## Crystals that contain barium: calculated elastic constant C44, elastic constant C11 and elastic constant C33

Using PBE+D3 within CP2K, we calculated the elastic constant C44, elastic constant C11 and elastic constant C33 of 7 crystals that contain barium. The results are collected in the table.

```
crystal              C44 (GPa)  C11 (GPa)  C33 (GPa)
Ba2O3 (I4_1md)            18.5         92     110.54
Ba2S3 (I4_1md)             8.5         66      74.96
Ba2Ag2AsP (P-6m2)         27.7        104      66.83
Ba2Ag2BiP (P-6m2)         21.5         82      50.62
BaSb2 (P6/mmm)            10.1         65      40.37
BaLi4Se2I2 (P4/mmm)        5.2         44      32.50
BaLi2 (P6/mmm)             9.5         18      11.22
```

The highest elastic constant C44 in the table, 27.7 GPa, belongs to Ba2Ag2AsP, and the lowest, 5.2 GPa, to BaLi4Se2I2. Crystals with a higher elastic constant C11 tend to have a higher elastic constant C44. This tendency is not without exceptions. Although Ba2O3 has the higher elastic constant C11 (92 GPa against 82 GPa for Ba2Ag2BiP), its elastic constant C44 of 18.5 GPa is lower than that of Ba2Ag2BiP, 21.5 GPa.